Table of Young's modulus and volume per atom for crystals of space group Pm-3m

The values below are calculated, not measured. They give the Young's modulus and volume per atom of 11 crystals of space group Pm-3m, from PBE+D3(BJ) runs in CP2K.

| crystal | Young's modulus (GPa) | volume per atom (Å³) |
|---|---|---|
| Mg3ZnO4 | 282 | 9.646 |
| Ca3PbO | 111 | 22.679 |
| Sn4AsP3 | 108 | 22.072 |
| Sn4As3P | 101 | 23.290 |
| Sr3BiN | 91 | 28.514 |
| Sr3PbO | 85 | 27.831 |
| Ba3PbO | 65 | 33.831 |
| Sr3BiP | 57 | 37.583 |
| Sr3BiAs | 51 | 39.677 |
| KLi3I4 | 30 | 31.148 |
| K3LiI4 | 20 | 39.591 |

The table shows a trend. When the Young's modulus is higher, the volume per atom is mostly smaller. Among the departures from this tendency is Sr3BiP. Its Young's modulus of 57 GPa exceeds the 30 GPa of KLi3I4, whereas its volume per atom (37.583 Å³) is larger than the 31.148 Å³ found for KLi3I4. The series Sr3BiN 91 GPa, Sr3BiP 57 GPa, Sr3BiAs 51 GPa replaces one element by heavier members of its group. The Young's modulus falls each time.